Here are 13 hydrogen interstitials in crystals that contain sulfur with their maximum shift of a host atom and defect formation energy. These values come from rev-vdW-DF2 calculations run in VASP.

```
crystal    crystal structure                            defect  max. shift of a host atom (Å)  defect formation energy (eV)
NbWMo2S8                Pmm2  H interstitial, cell of 25 atoms                          0.039                          −0.2
Ta2PdS6                 C2/m  H interstitial, cell of 28 atoms                          0.106                           0.2
Sn3Se5S                 P31m  H interstitial, cell of 28 atoms                          0.223                           0.3
SnSeS                 P6_3mc  H interstitial, cell of 25 atoms                          0.289                           0.4
Mo4Te5S3                P3m1  H interstitial, cell of 37 atoms                          0.078                           0.4
Mo2Te3S                 P3m1  H interstitial, cell of 25 atoms                          0.076                           0.4
PtSnSe3S                P3m1  H interstitial, cell of 25 atoms                          0.185                           0.4
Pt2Se3S                 P3m1  H interstitial, cell of 25 atoms                          0.473                           0.7
SnS2               CdI2 type  H interstitial, cell of 28 atoms                          0.204                           0.7
ZrHfTe2S2                 Pm  H interstitial, cell of 25 atoms                          0.155                           0.9
Mo4Se7S                   Pm  H interstitial, cell of 25 atoms                          0.049                           1.1
In4Se3S                 P3m1  H interstitial, cell of 33 atoms                          0.465                           1.5
MoS2                P6_3/mmc  H interstitial, cell of 25 atoms                          0.071                           1.6
```

- There is no clear trend linking defect formation energy and maximum shift of a host atom among the entries here.
- If you take the 5 entries that contain molybdenum, their maximum shift of a host atom averages 0.063 Å. For the others the average is 0.263 Å.
- The maximum shift of a host atom ranges from 0.039 Å for the H interstitial in NbWMo2S8 up to 0.473 Å for the H interstitial in Pt2Se3S.

For clarity: the defects carry no charge, and the energies assume atoms are exchanged with the pure elements.